Listed here are Fermi velocities for 17 crystals of space group P4/mmm. They were obtained from calculations with FLEUR MaX-R8.1 at the PBE level. The input structures were relaxed with PBEsol prior to this work. Mean atomic masses follow from the formula of each crystal and are not results of the calculations.

```json
[
  {"crystal": "CaFeO2", "mean atomic mass (u)": 31.98, "mean Fermi velocity (×10⁵ m/s)": 3.766},
  {"crystal": "Li3Sb", "mean atomic mass (u)": 35.65, "mean Fermi velocity (×10⁵ m/s)": 5.584},
  {"crystal": "Ti2AlCu", "mean atomic mass (u)": 46.57, "mean Fermi velocity (×10⁵ m/s)": 2.693},
  {"crystal": "ZrNbCN", "mean atomic mass (u)": 52.54, "mean Fermi velocity (×10⁵ m/s)": 7.836},
  {"crystal": "ScAlAs2", "mean atomic mass (u)": 55.45, "mean Fermi velocity (×10⁵ m/s)": 5.918},
  {"crystal": "TaAlC2", "mean atomic mass (u)": 57.99, "mean Fermi velocity (×10⁵ m/s)": 4.974},
  {"crystal": "CuSe3", "mean atomic mass (u)": 75.11, "mean Fermi velocity (×10⁵ m/s)": 11.761},
  {"crystal": "CuMo", "mean atomic mass (u)": 79.75, "mean Fermi velocity (×10⁵ m/s)": 5.671},
  {"crystal": "Al2RhIr", "mean atomic mass (u)": 87.27, "mean Fermi velocity (×10⁵ m/s)": 4.515},
  {"crystal": "InCu2Sb", "mean atomic mass (u)": 90.92, "mean Fermi velocity (×10⁵ m/s)": 9.842},
  {"crystal": "NiAgRu2", "mean atomic mass (u)": 92.18, "mean Fermi velocity (×10⁵ m/s)": 3.184},
  {"crystal": "Ga2FePt", "mean atomic mass (u)": 97.59, "mean Fermi velocity (×10⁵ m/s)": 4.950},
  {"crystal": "TaCo2Ag", "mean atomic mass (u)": 101.67, "mean Fermi velocity (×10⁵ m/s)": 4.217},
  {"crystal": "Pb2SbF", "mean atomic mass (u)": 138.79, "mean Fermi velocity (×10⁵ m/s)": 5.481},
  {"crystal": "LaSm", "mean atomic mass (u)": 144.63, "mean Fermi velocity (×10⁵ m/s)": 1.367},
  {"crystal": "NiPt2W", "mean atomic mass (u)": 158.17, "mean Fermi velocity (×10⁵ m/s)": 2.391},
  {"crystal": "ZnPbBi2", "mean atomic mass (u)": 172.63, "mean Fermi velocity (×10⁵ m/s)": 10.028}
]
```

- The highest Fermi velocity in the table belongs to CuSe3 (11.761 ×10⁵ m/s), the lowest to LaSm (1.367 ×10⁵ m/s).
- No clear relation between the Fermi velocity and the mean atomic mass is apparent in this table.
- InCu2Sb (Fermi velocity 9.842 ×10⁵ m/s) and ZnPbBi2 (Fermi velocity 10.028 ×10⁵ m/s) are nearly matched in Fermi velocity. Their mean atomic masses, 90.92 u and 172.63 u, are not.
- The 4 crystals that contain copper have a mean Fermi velocity of 7.492 ×10⁵ m/s. For the others the mean is 4.939 ×10⁵ m/s.